Calculated volume per atom and formation energy of crystals that contain thulium

We calculate the volume per atom and formation energy of 10 crystals that contain thulium with PBE, using VASP 6.6.1, and collect the results in the table below. Unlike the other columns, the mean atomic mass comes directly from the formula rather than from the calculations.

| crystal | structure | volume per atom (Å³) | formation energy (eV/atom) | mean atomic mass (u) |
|---|---|---|---|---|
| TmCoSn | Pnma | 19.8 | -0.48 | 115.52 |
| TmAl2Ni3 | P6/mmm | 14.8 | -0.63 | 66.50 |
| Pr2Tm4Co2Sn | Immm | 25.4 | -0.29 | 132.68 |
| TmNiAs | P6_3/mmc | 17.7 | -1.04 | 100.85 |
| Tm2Y2Fe13B4 | Cmmm | 14.0 | -0.03 | 61.19 |
| LaTm2Ni2Sn7 | Cmmm | 23.9 | -0.47 | 118.76 |
| CsTmNiTe3 | Cmcm | 34.6 | -1.10 | 123.89 |
| TmVSi2 | I4_1/amd | 17.1 | -0.54 | 69.01 |
| Tm2NiS4 | spinel | 22.2 | -1.70 | 74.97 |
| Nd9Tm3Fe2Bi4 | Pm | 29.8 | -0.36 | 152.92 |

The data show a broad trend in which the volume per atom is larger where the mean atomic mass is higher. TmCoSn departs from this trend: its mean atomic mass is higher than that of Tm2NiS4 (115.52 u against 74.97 u), yet its volume per atom is smaller (19.8 Å³ against 22.2 Å³). The largest volume per atom belongs to CsTmNiTe3, with 34.6 Å³. At the other end, the volume per atom of Tm2Y2Fe13B4 is smallest, with 14.0 Å³.